**Minimum direct gaps for a set of crystals that contain lithium**

This table gives calculated values of minimum direct gaps for 9 crystals that contain lithium. The calculations were done with BLYP in VASP 6.6.1. The crystal structures used here had already been relaxed with PBEsol, which is a different method. Only the mean atomic mass column was not calculated in this way: it is taken from the formula.

| crystal | mean atomic mass (u) | minimum direct gap (eV) |
|---|---|---|
| LiGaSeS (Pmn2_1) | 46.92 | 0.8 |
| Li2NiO2 (Immm) | 20.91 | 1.2 |
| NaLiIn2Se4 (C222_1) | 71.93 | 1.5 |
| LiInSe2 (I-42d) | 69.93 | 1.7 |
| NaLiGa2Se4 (C222_1) | 60.66 | 1.9 |
| Li2PtO2 (Immm) | 48.19 | 2.1 |
| NaLiAl2Se4 (C222_1) | 49.97 | 2.7 |
| LiGaS2 (Pna2_1) | 35.20 | 3.0 |
| Li5BrCl4 (R-3m) | 25.64 | 5.4 |

The largest minimum direct gap in this table is that of Li5BrCl4, 5.4 eV, while the smallest is that of LiGaSeS, 0.8 eV. For these crystals, the minimum direct gap and the mean atomic mass do not appear to be related in any clear way. The series NaLiAl2Se4 2.7 eV, NaLiGa2Se4 1.9 eV, NaLiIn2Se4 1.5 eV changes just one element, going down a group of the periodic table. At each step, the minimum direct gap decreases. Averaged over the 5 crystals that contain selenium, the minimum direct gap is 1.7 eV, compared with 2.9 eV for the remaining crystals.